### Overview of lattice parameter a and density in crystals of space group P4/nmm that contain gallium

For 7 crystals of space group P4/nmm that contain gallium, the lattice parameter a and density were calculated with r2SCAN using VASP, and the results are given below. Unlike the other columns, the mean atomic mass comes directly from the formula, not from the calculations.

| crystal | a (Å) | density (g/cm³) | mean atomic mass (u) |
|---|---|---|---|
| NaGaSi | 4.1278 | 3.2 | 40 |
| Al2GaN3 | 2.8982 | 5.3 | 28 |
| BaGaGeF | 4.2571 | 5.6 | 75 |
| TiGa | 2.8369 | 6.0 | 59 |
| AlGaFe2Co4 | 4.0020 | 8.1 | 56 |
| GaAu | 3.6706 | 12.6 | 133 |
| GaIrRe6 | 3.8974 | 19.5 | 172 |

The data give no sign of a clear connection between density and lattice parameter a. Of all entries, BaGaGeF has the largest lattice parameter a, 4.2571 Å, and TiGa the smallest, 2.8369 Å.